**Density of states near the Fermi level, change in volume per atom and distance to the site's neighbours of point defects in crystals that contain tin, calculated values**

The following table reports calculated density of states near the Fermi level, change in volume per atom and distance to the site's neighbours for 11 point defects in crystals that contain tin. The calculations were made with PBE+D3(BJ), and the unnamed code was used throughout.

| crystal | crystal structure | defect | DOS within 0.4 eV of the Fermi level (states/eV per atom) | change in volume (%) | mean distance to neighbours (Å) |
|---|---|---|---|---|---|
| Sn4Te3Se2S3 | Pm | Cl-doped, cell of 24 atoms | 0.282 | 0.760 | 2.837 |
| NbSn2Se2S4 | P3m1 | Sb-doped, cell of 36 atoms | 0.325 | 0.432 | 2.927 |
| Pt3SnSe6S2 | P3m1 | Sb-doped, cell of 48 atoms | 0.225 | 0.344 | 2.652 |
| PtSnTe4 | P2/m | In-doped, cell of 24 atoms | 0.381 | −0.295 | 2.966 |
| ReSnS4 | P-6m2 | As-doped, cell of 24 atoms | 0.317 | −0.348 | 2.605 |
| Sn2TeSeS2 | P3m1 | P-doped, cell of 36 atoms | 0.259 | −0.513 | 2.595 |
| TaSnSe4 | P-3m1 | 6.25% As | 0.312 | −0.567 | 2.587 |
| Sn2PbO3 | P2_1/m | Au-doped, cell of 24 atoms | 0.111 | −1.104 | 2.580 |
| SnO | P4/nmm | 12.5% H, −0.75% biaxial strain in the (001) plane | 0.171 | −1.259 | 2.278 |
| WMo2SnTe8 | Pm | As-doped, cell of 24 atoms | 0.472 | −1.712 | 2.604 |
| PtSnSe3S | P3m1 | P-doped, cell of 24 atoms | 0.232 | −2.198 | 2.388 |

- The change in volume per atom generally increases with the distance to the site's neighbours. Where the distance to the site's neighbours is larger, the change in volume per atom is for the most part larger too.
- Compare In-doped PtSnTe4 and Cl-doped Sn4Te3Se2S3: the distance to the site's neighbours is larger for In-doped PtSnTe4 (2.966 Å against 2.837 Å), whereas the change in volume per atom of In-doped PtSnTe4 is smaller (−0.295 % against 0.760 %). This does not follow the tendency.
- Of the crystals in the table, In-doped PtSnTe4 has the largest distance to the site's neighbours, at 2.966 Å, and SnO with 12.5% H the smallest, at 2.278 Å.
- The change in volume per atom of As-doped ReSnS4 is −0.348 %, that of As-doped WMo2SnTe8 is −1.712 %, even though the two crystals hardly differ in distance to the site's neighbours (2.605 Å and 2.604 Å).